## Calculated formation energy and volume per atom for crystals of three elements

Here we list formation energy and volume per atom for 11 crystals of three elements. The calculations used optB88-vdW and were run in CP2K. Unlike the other values, the mean atomic mass does not come from the calculations. It is fixed by the formula.

| crystal | formation energy (eV/atom) | mean atomic mass (u) | volume per atom (Å³) |
|---|---|---|---|
| LiCuH2 (P4/mmm) | -0.12 | 18.1 | 7.5 |
| ZrMoC (I4_1md) | -0.37 | 66.4 | 14.8 |
| Hf5GeN8 (Pm) | -1.60 | 76.9 | 15.2 |
| LiCuCl2 (P4/mmm) | -1.27 | 35.3 | 17.0 |
| TiMoS4 (Cm) | -1.18 | 45.3 | 18.7 |
| PtSeS (P2_1/m) | -0.44 | 102.0 | 20.6 |
| PdSiS3 (C2/m) | -0.68 | 46.1 | 20.9 |
| Hf4TeSe7 (Cm) | -1.39 | 116.2 | 26.6 |
| Cd4SeS3 (Cm) | -0.75 | 78.1 | 27.2 |
| PtMoTe4 (P2/m) | -0.08 | 133.6 | 27.5 |
| Ga2Ge2Te5 (P-3m1) | -0.14 | 102.5 | 28.5 |

In most cases, the volume per atom is larger where the mean atomic mass is higher. This is a tendency, not a rule. Compare ZrMoC and LiCuCl2. ZrMoC has the higher mean atomic mass, 66.4 u against 35.3 u. But its volume per atom is smaller, 14.8 Å³ against 17.0 Å³. The mean atomic mass is almost equal for Hf5GeN8 and Cd4SeS3, at 76.9 u and 78.1 u. The volume per atom is not: 15.2 Å³ for Hf5GeN8, 27.2 Å³ for Cd4SeS3.